Density, formation energy and volume per atom of crystals that contain tin

The following table gives the density, formation energy and volume per atom for 13 crystals that contain tin. Every entry is the result of an LDA calculation performed with GPAW 26.7.0.

| crystal | structure | density (g/cm³) | formation energy (eV/atom) | volume per atom (Å³) |
|---|---|---|---|---|
| TiCd2SnO6 | R3 | 6.8 | -2.13 | 11.93 |
| Mg2ZrSnO6 | Fm-3m | 4.7 | -2.36 | 12.62 |
| ScTaSn2O6 | P4/mmm | 7.3 | -2.56 | 12.72 |
| SrSnO3 | cubic perovskite | 6.5 | -2.57 | 12.90 |
| GeSn5C6 | P31m | 6.9 | 0.71 | 14.75 |
| LiMg2Sn | Cm | 3.5 | -0.17 | 20.61 |
| Si2Ge3Sn2C | Cmm2 | 5.2 | 0.26 | 20.75 |
| GeSn | P2/c | 7.2 | 0.11 | 21.96 |
| Si2Ge3Sn | I-4m2 | 4.7 | 0.06 | 22.97 |
| Si2Ge3Sn | P3m1 | 4.7 | 0.07 | 23.04 |
| Sn2Pb2Se3S | I4/mmm | 7.4 | -0.49 | 25.91 |
| Sn4Te2SeS | C2/m | 6.5 | -0.36 | 26.97 |
| Cs4GeSnPb2I12 | Pm | 5.5 | -1.29 | 39.92 |

Between formation energy and density the table shows no evident connection.